Below are 11 crystals of space group I4/mmm that contain silicon. For each one, the table shows the Young's modulus, elastic constant C33, elastic constant C44 and elastic constant C12 that come out of our MACE-MPA-0 calculations in MACE.

```json
[
  {"crystal": "YNbSi4", "Young's modulus (GPa)": 147.53, "C33 (GPa)": 150.33, "C44 (GPa)": 73.9, "C12 (GPa)": 37.30},
  {"crystal": "Si", "Young's modulus (GPa)": 86.49, "C33 (GPa)": 169.07, "C44 (GPa)": 33.2, "C12 (GPa)": 56.38},
  {"crystal": "TiNbSi4", "Young's modulus (GPa)": 185.45, "C33 (GPa)": 248.13, "C44 (GPa)": 83.8, "C12 (GPa)": 60.29},
  {"crystal": "VCo4Si10", "Young's modulus (GPa)": 172.70, "C33 (GPa)": 213.81, "C44 (GPa)": 94.8, "C12 (GPa)": 87.93},
  {"crystal": "Co2Si2Ge", "Young's modulus (GPa)": 97.32, "C33 (GPa)": 199.33, "C44 (GPa)": 33.8, "C12 (GPa)": 113.78},
  {"crystal": "Ni2PdSi6", "Young's modulus (GPa)": 84.07, "C33 (GPa)": 211.27, "C44 (GPa)": 24.8, "C12 (GPa)": 116.38},
  {"crystal": "Co2Ni3Si10", "Young's modulus (GPa)": 170.47, "C33 (GPa)": 237.87, "C44 (GPa)": 85.3, "C12 (GPa)": 116.89},
  {"crystal": "ZrTi2Si2", "Young's modulus (GPa)": 115.31, "C33 (GPa)": 269.61, "C44 (GPa)": 84.5, "C12 (GPa)": 139.92},
  {"crystal": "NbNi2Si2", "Young's modulus (GPa)": 190.45, "C33 (GPa)": 281.30, "C44 (GPa)": 84.4, "C12 (GPa)": 150.51},
  {"crystal": "VSi2", "Young's modulus (GPa)": 292.20, "C33 (GPa)": 462.63, "C44 (GPa)": 142.6, "C12 (GPa)": 155.00},
  {"crystal": "Ta2MoSi6", "Young's modulus (GPa)": 344.50, "C33 (GPa)": 512.47, "C44 (GPa)": 146.8, "C12 (GPa)": 157.49}
]
```

- If we compare any two crystals, the one with the higher elastic constant C33 most often has the higher elastic constant C12 as well.
- One exception shows up with TiNbSi4 and Ni2PdSi6: TiNbSi4 has the higher elastic constant C33 (248.13 GPa against 211.27 GPa), and still its elastic constant C12 is lower, 60.29 GPa against 116.38 GPa.
- The elastic constant C12 runs from 37.30 GPa for YNbSi4 up to 157.49 GPa for Ta2MoSi6.